Calculations with VASP 6.6.1 at the PBEsol level supply the ionisation energy, electron affinity and band gap of the 6 films that contain silicon assembled in the table. Structural relaxation preceded the calculations and was performed with r2SCAN.

```
crystal	crystal structure	film	ionisation energy (eV)	electron affinity (eV)	band gap (eV)
CdSiSbN(11-20)	P3m1	3.9 Å	5.0	3.3	1.64
SrGaSiH(11-20)	P3m1	8.4 Å	3.9	3.4	0.50
SiGeO4(100)	Cmmm	12.3 Å	8.0	5.1	2.95
Si2GeSn(11-20)	P3m1	8.2 Å, H-capped	4.7	3.4	1.28
SiGe(110)	zinc blende	4.0 Å, H-capped	4.9	2.9	2.08
Si5Sn(11-20)	P3m1	8.0 Å, H-capped	4.7	3.6	1.09
```

- The largest band gap in the set belongs to SiGeO4(100) (2.95 eV), and the smallest to SrGaSiH(11-20) (0.50 eV).
- The data suggest that the band gap is generally larger in crystals whose ionisation energy is higher.
- One pair that goes against it is CdSiSbN(11-20) and SiGe(110). Although CdSiSbN(11-20) has the higher ionisation energy, 5.0 eV compared with 4.9 eV, its band gap of 1.64 eV is smaller than the 2.08 eV of SiGe(110).
- For the 3 crystals that contain germanium, the mean band gap comes to 2.10 eV, and for the remaining crystals to 1.08 eV.